Calculations with PET-OMat-S+D3(BJ), run in UPET 0.3.1, supply the density and mean nearest-neighbour distance of the 15 crystals that contain chlorine in the table. The calculations play no part in the mean atomic mass, which the formula already gives. Calculations like these do not establish that every crystal here can be made. Several exist only on paper.

```
crystal,structure,density (g/cm³),mean nearest-neighbour distance (Å),mean atomic mass (u)
Rb2Au2I3Cl3,P1,5.03,2.632,105
BaSbCl,Cc,4.44,2.930,98
AuBiCl4,C2/m,5.20,2.688,91
BaCl2,P-62m,3.94,3.151,69
Sn2AsPCl2,Pm,3.93,2.443,69
Cs2TiCl6,Fm-3m,3.23,2.644,58
Be4IBr6Cl,Pm,3.48,2.168,56
SrCl2,fluorite,3.12,3.015,53
SnCl4,P2/c,3.17,2.414,52
CuCl,P4_2/ncm,4.06,2.148,49
Zn2PCl,P3m1,3.70,2.341,49
LiInNCl,R3m,4.60,2.290,43
TiCl4,C2/c,2.55,2.254,38
K3Na2Cl5,Immm,2.08,2.904,34
MgCl2,P-4m2,2.03,2.353,32
```

The table shows a tendency for the density to increase along with the mean atomic mass. Cs2TiCl6 and LiInNCl run against this trend: Cs2TiCl6 has the higher mean atomic mass (58 u against 43 u), yet its density is lower, 3.23 g/cm³ against 4.60 g/cm³.

The lower density of Cs2TiCl6 compared with LiInNCl comes from a larger volume per atom: 30.0 Å³, against 15.4 Å³. This outweighs the heavier atoms of Cs2TiCl6. The comparison of Be4IBr6Cl with CuCl gives a further counterexample. Here Be4IBr6Cl has the higher mean atomic mass (56 u against 49 u), and its density nonetheless is lower (3.48 g/cm³ against 4.06 g/cm³). The volume per atom explains why Be4IBr6Cl is less dense than CuCl although its atoms are heavier: 26.9 Å³ for Be4IBr6Cl, against 20.2 Å³ for CuCl. The density ranges from 2.03 g/cm³ for MgCl2 to 5.20 g/cm³ for AuBiCl4.